# Computed formation energy and volume per atom of crystals that contain germanium

The following values are calculated, not measured: formation energy and volume per atom for 11 crystals that contain germanium, obtained with PBE in VASP 6.6.1. For clarity, the mean atomic mass is derived from the formula and is not a calculated result. Volumes obtained with PBE tend to be slightly larger than measured ones, so the densities come out slightly low. It should be kept in mind that such calculations do not show whether every one of these crystals can be made. Some are known only as hypothetical structures.

| crystal | structure | mean atomic mass (u) | formation energy (eV/atom) | volume per atom (Å³) |
|---|---|---|---|---|
| AgGeB4 | Pmmm | 37 | 0.554 | 10.6 |
| GeSn2N4 | Pm | 52 | 0.248 | 15.4 |
| K3CoGe4 | Pmmn | 58 | -0.065 | 29.8 |
| ErFe4Ge2 | Pnnm | 77 | -0.321 | 14.7 |
| V9GaSiGe | Pmm2 | 52 | -0.322 | 13.4 |
| Co2Ni2SiGe3 | P1 | 60 | -0.333 | 13.1 |
| La2Mn3CuGe4 | P-4m2 | 80 | -0.481 | 19.0 |
| CaGe2 | R-3m | 62 | -0.482 | 24.0 |
| Er3Mn2Ge3 | Cmcm | 104 | -0.624 | 19.8 |
| LaAlGe | P-6m2 | 80 | -0.709 | 23.7 |
| Y10Si3Ge3 | P-62m | 74 | -0.783 | 24.9 |

The formation energy ranges from -0.783 eV/atom for Y10Si3Ge3 to 0.554 eV/atom for AgGeB4. There is a general tendency for the mean atomic mass to be lower in crystals whose formation energy is higher, with some departures. One departure from the trend: La2Mn3CuGe4 has a higher formation energy than Y10Si3Ge3 (-0.481 eV/atom versus -0.783 eV/atom), while its mean atomic mass is higher (80 u versus 74 u).